Each of the 8 crystals that contain silicon in this table has its density of states near the Fermi level and maximum atomic spin moment given, calculated with PBE in ABINIT 10.8.3. All structures were first relaxed with PBEsol. The calculations here then started from them.

| crystal | structure | DOS within 0.2 eV of the Fermi level (states/eV per atom) | max. spin moment of an atom (μB) |
|---|---|---|---|
| Co2Ni2SiGe | P3m1 | 0.75 | 0.101 |
| VSiC2 | P3m1 | 0.56 | 0.366 |
| CoSi | CsCl type | 0.85 | 0.549 |
| VNiSi | half-Heusler | 1.32 | 0.729 |
| Co2Pt2SiGe | P3m1 | 0.66 | 0.806 |
| VPtSi | half-Heusler | 0.79 | 0.971 |
| FeSi | zinc blende | 1.51 | 1.115 |
| FeSi | rock salt | 1.39 | 1.238 |

Crystals with a higher density of states near the Fermi level mostly have a larger maximum atomic spin moment too. Compare CoSi and Co2Pt2SiGe. The density of states near the Fermi level of CoSi is higher, 0.85 states/eV per atom against 0.66 states/eV per atom, but its maximum atomic spin moment is smaller: 0.549 μB against 0.806 μB. A further exception is VNiSi compared with VPtSi. By density of states near the Fermi level, VNiSi comes out ahead with 1.32 states/eV per atom against 0.79 states/eV per atom. Its maximum atomic spin moment is nonetheless smaller, 0.729 μB against 0.971 μB. The 3 crystals that contain cobalt have a mean maximum atomic spin moment of 0.485 μB. The others average 0.884 μB.